## Results for crystals that contain yttrium: density and volume per atom

For 8 crystals that contain yttrium, the density and volume per atom were calculated with PBE. The calculations were performed with VASP 6.6.1, and the results are collected in the table. The mean atomic mass is not a calculated quantity. It follows directly from the chemical formula. With PBE, volumes tend to be slightly overestimated, and densities correspondingly slightly underestimated.

```
crystal	structure	mean atomic mass (u)	density (g/cm³)	volume per atom (Å³)
Tb3YPb	P-62m	154.6	5.98	42.9
Y4I	Im-3m	96.5	4.54	35.3
YNbTl	P4/mmm	128.7	6.48	33.0
Y3Sc	Cu3Au type	77.9	4.26	30.3
YGe2S3	P6mm	55.1	3.61	25.3
YAuS2	P4/mmm	87.5	6.92	21.0
YAl3F7	P-6m2	27.5	2.40	19.0
Y3AlN4	Pm-3m	43.7	5.31	13.7
```

The largest volume per atom in the table is found for Tb3YPb, at 42.9 Å³, and the smallest for Y3AlN4, at 13.7 Å³. In general, a higher mean atomic mass is accompanied by a larger volume per atom. This trend is not followed by YNbTl and Y4I. For YNbTl, the mean atomic mass is 128.7 u and the volume per atom is 33.0 Å³, while for Y4I they are 96.5 u and 35.3 Å³. Thus the mean atomic mass of YNbTl is higher, but its volume per atom is smaller.